# Table of shear modulus, longitudinal speed of sound and Poisson's ratio for crystals that contain thorium

For 11 crystals that contain thorium, the shear modulus, longitudinal speed of sound and Poisson's ratio were calculated with MACE-MPA-0, using MACE, and are given in the following table.

```json
[
  {"crystal": "Th2ZrO6 (P-3m1)", "shear modulus (GPa)": 87.69, "longitudinal speed of sound (km/s)": 6.074, "Poisson's ratio": 0.31},
  {"crystal": "ThN (rock salt)", "shear modulus (GPa)": 82.08, "longitudinal speed of sound (km/s)": 4.885, "Poisson's ratio": 0.29},
  {"crystal": "Th2CoN3 (Immm)", "shear modulus (GPa)": 78.52, "longitudinal speed of sound (km/s)": 5.136, "Poisson's ratio": 0.31},
  {"crystal": "Th2SbIO2 (P4mm)", "shear modulus (GPa)": 59.29, "longitudinal speed of sound (km/s)": 4.546, "Poisson's ratio": 0.28},
  {"crystal": "Th2Al5Pt (Amm2)", "shear modulus (GPa)": 35.48, "longitudinal speed of sound (km/s)": 4.251, "Poisson's ratio": 0.33},
  {"crystal": "ThLuAl6 (P-6m2)", "shear modulus (GPa)": 35.45, "longitudinal speed of sound (km/s)": 4.769, "Poisson's ratio": 0.32},
  {"crystal": "ThRh (Cmcm)", "shear modulus (GPa)": 29.09, "longitudinal speed of sound (km/s)": 3.609, "Poisson's ratio": 0.38},
  {"crystal": "ThLaZn4 (Pmmm)", "shear modulus (GPa)": 28.62, "longitudinal speed of sound (km/s)": 3.381, "Poisson's ratio": 0.27},
  {"crystal": "ThAu (Cmcm)", "shear modulus (GPa)": 15.22, "longitudinal speed of sound (km/s)": 2.816, "Poisson's ratio": 0.42},
  {"crystal": "ThNi2 (P6/mmm)", "shear modulus (GPa)": 11.01, "longitudinal speed of sound (km/s)": 3.422, "Poisson's ratio": 0.45},
  {"crystal": "ThPbI2Br4 (Cc)", "shear modulus (GPa)": 5.58, "longitudinal speed of sound (km/s)": 1.922, "Poisson's ratio": 0.28}
]
```

With respect to the shear modulus, the extremes are Th2ZrO6 at 87.69 GPa and ThPbI2Br4 at 5.58 GPa. A higher shear modulus goes, as a rule, with a higher longitudinal speed of sound. Of ThN and Th2CoN3, it is ThN that has the higher shear modulus (82.08 GPa, against 78.52 GPa for Th2CoN3). Its longitudinal speed of sound, however, is lower: 4.885 km/s against 5.136 km/s.